Crystals of space group P-4m2 that contain iodine: minimum direct gap and lattice parameter c

This brief collects calculated values of minimum direct gap and lattice parameter c for 6 crystals of space group P-4m2 that contain iodine. All calculations were done with PBE+D3(BJ) in GPAW 26.7.0.

| crystal | minimum direct gap (eV) | c (Å) |
|---|---|---|
| MgHgI4 | 1.805 | 12.63 |
| ZnHgI4 | 1.585 | 12.55 |
| CdHgI4 | 1.506 | 12.51 |
| CdHgI2Br2 | 1.269 | 11.83 |
| HgIBr | 0.931 | 11.73 |
| LiAlI4 | 0.169 | 9.91 |

Here the order by lattice parameter c matches the order by minimum direct gap in full.